# Mean nearest-neighbour distance, minimum direct gap and electron affinity of films with (11-20) faces: calculated values

The table below lists the mean nearest-neighbour distance, minimum direct gap and electron affinity of 9 films with (11-20) faces, as they were calculated with r2SCAN in the unnamed plane-wave code.

```
crystal	crystal structure	film	mean nearest-neighbour distance (Å)	minimum direct gap (eV)	electron affinity (eV)
KBrO3(11-20)	R3m	5.9 Å	1.8722	5.1	1.816
MgO(11-20)	wurtzite	13.2 Å	1.9433	3.8	2.035
AlBN2(11-20)	P3m1	4.3 Å	1.6026	2.1	2.958
Mg2ZnO3(11-20)	P-3m1	6.0 Å	1.9912	1.9	3.083
ScInS2(11-20)	P6_3/mmc	3.7 Å	2.5729	2.4	3.359
Al2GaAs2P(11-20)	P3m1	4.0 Å	2.3403	2.4	3.611
Al2CS(11-20)	R3m	13.8 Å	2.0074	1.2	3.643
GaHgSbTe(11-20)	R3m	11.1 Å	2.6660	0.9	4.079
ScInO3(11-20)	R3c	10.9 Å	2.0503	2.6	4.216
```

Among the crystals of the table, GaHgSbTe(11-20) had the largest mean nearest-neighbour distance, at 2.6660 Å, and AlBN2(11-20) the smallest, at 1.6026 Å. The electron affinity and the mean nearest-neighbour distance went largely together: a larger electron affinity usually came with a larger mean nearest-neighbour distance. This did not hold for Al2CS(11-20) and ScInS2(11-20). The electron affinity of Al2CS(11-20) was larger (3.643 eV against 3.359 eV), while its mean nearest-neighbour distance was smaller (2.0074 Å against 2.5729 Å).